Using SevenNet-0 as implemented in SevenNet, the maximum zone-centre phonon frequency without LO shift and mean nearest-neighbour distance were calculated for 9 crystals that contain silicon. The results are shown below.

| crystal | structure | max. phonon at Γ, no LO shift (cm⁻¹) | mean nearest-neighbour distance (Å) |
|---|---|---|---|
| CoWSi4 | P4/mmm | 396.16 | 2.3714 |
| Si3N4 | I-43d | 916.23 | 1.7550 |
| TiSiO4 | P6_3 | 1119.27 | 1.6620 |
| Si4Ge5Sn | I-4m2 | 337.87 | 2.4477 |
| MgSiO3 | C2/m | 1006.98 | 1.7114 |
| Zr2TiNbSi4 | Pm | 360.08 | 2.5520 |
| Zr3NiSi4 | Pm | 426.90 | 2.4811 |
| Pd2SiGe | P2_1/m | 296.84 | 2.4856 |
| CdSiO3 | R-3 | 755.78 | 1.8765 |

Looking down the maximum zone-centre phonon frequency without LO shift column, the largest value belongs to TiSiO4 (1119.27 cm⁻¹) and the smallest to Pd2SiGe (296.84 cm⁻¹). On the whole, the maximum zone-centre phonon frequency without LO shift decreases as the mean nearest-neighbour distance increases. A case that runs against it is Zr2TiNbSi4, whose mean nearest-neighbour distance of 2.5520 Å exceeds the 2.4477 Å of Si4Ge5Sn, while its maximum zone-centre phonon frequency without LO shift of 360.08 cm⁻¹ is higher than the value for Si4Ge5Sn, 337.87 cm⁻¹. The 3 crystals that contain oxygen have a mean maximum zone-centre phonon frequency without LO shift of 960.68 cm⁻¹. The others have a mean of 455.68 cm⁻¹.